### Crystals that contain yttrium and their calculated band gaps

The table gives the band gaps calculated for 8 crystals that contain yttrium. The calculations were performed with VASP at the PBE0 level. The crystal structures had been relaxed beforehand with PBE. The mean atomic mass is included for reference and is derived from the chemical formula rather than from the calculations.

```
crystal   structure  band gap (eV)  mean atomic mass (u)
YAlO3          R-3c           7.56                  32.8
Ba2YNbO6      Fm-3m           5.15                  55.2
YAlInN3        I4mm           2.55                  45.5
YScAl2N4       Pmm2           2.60                  30.5
YTaO4          P2/c           6.41                  55.6
YSc2N3       I4/mmm           1.67                  36.8
YNbSi2O8        I-4           4.99                  30.5
YScGaN3        P3m1           2.60                  40.9
```

Within this set, the band gap and the mean atomic mass appear to be unrelated.